## Copper vacancies in crystals that contain oxygen: maximum shift of a host atom and outward shift of the neighbours

Maximum shift of a host atom and outward shift of the neighbours were calculated for 11 copper vacancies in crystals that contain oxygen with SevenNet-0 in SevenNet and are collected below.

| crystal | crystal structure | defect | max. shift of a host atom (Å) | mean outward shift of neighbours (Å) |
|---|---|---|---|---|
| LaCuTeO | P4/nmm | Cu vacancy, cell of 31 atoms | 0.056 | -0.030 |
| CuRhO2 | R-3m | Cu vacancy, +3% biaxial strain in the (0001) plane, cell of 27 atoms | 0.123 | 0.062 |
| AlInCu2O4 | R-3m | Cu vacancy, cell of 31 atoms | 0.172 | 0.063 |
| GaCuO2 | P6_3/mmc | Cu vacancy, cell of 31 atoms | 0.081 | 0.065 |
| CuScO2 | R-3m | Cu vacancy, cell of 27 atoms | 0.074 | 0.072 |
| InCuO2 | P6_3/mmc | Cu vacancy, cell of 31 atoms | 0.227 | 0.100 |
| ScInCu2O4 | P-3m1 | Cu vacancy, cell of 31 atoms | 0.197 | 0.101 |
| BaYCu2O5 | P4/mmm | Cu vacancy, cell of 35 atoms | 0.238 | 0.147 |
| LaCuO2 | R-3m | Cu vacancy, cell of 31 atoms | 0.229 | 0.229 |
| Ba2NaCu2AgO4 | P-1 | Cu vacancy (8-fold site), cell of 29 atoms | 0.696 | 0.233 |
| Na6CuAuO4 | Cmmm | Cu vacancy, cell of 47 atoms | 0.268 | 0.267 |

In most rows a larger outward shift of the neighbours goes with a larger maximum shift of a host atom. Counterexample: outward shift of the neighbours of the Cu vacancy in CuScO2 is larger than that of the Cu vacancy in CuRhO2 (0.072 Å, 0.062 Å), yet the maximum shift of a host atom of the Cu vacancy in CuScO2 is smaller (0.074 Å, 0.123 Å). The outward shift of the neighbours of the Cu vacancy in LaCuO2 (0.229 Å) is close to that of the Cu vacancy in Ba2NaCu2AgO4 (0.233 Å), but their maximum shift of a host atom values are 0.229 Å and 0.696 Å.